**Effective hole mass and band gap, computed for crystals of three elements**

This table contains 9 crystals of three elements with their effective hole mass and band gap, calculated with PBE+D3(BJ) in VASP.

| crystal | hole mass (mₑ) | band gap (eV) |
|---|---|---|
| PtSn3S8 (C2/m) | 0.72 | 0.960 |
| W2SeS3 (R3m) | 0.67 | 0.854 |
| WMoS4 (C2/m) | 0.68 | 0.824 |
| LiAlBr4 (P-4m2) | 0.58 | 0.722 |
| HfPtS4 (P2/m) | 0.58 | 0.678 |
| TiPI (P3m1) | 0.40 | 0.628 |
| WMo3O8 (P-6m2) | 0.56 | 0.511 |
| B2PN (Pmm2) | 0.55 | 0.503 |
| Hf5SeS9 (P3m1) | 0.30 | 0.406 |

A larger effective hole mass mostly goes with a larger band gap. WMoS4 and W2SeS3 do not follow this tendency. The effective hole mass of WMoS4 is larger (0.68 mₑ vs. 0.67 mₑ), yet its band gap is smaller than that of W2SeS3 (0.824 eV vs. 0.854 eV). Of all entries, PtSn3S8 has the largest band gap, at 0.960 eV, and Hf5SeS9 the smallest, at 0.406 eV.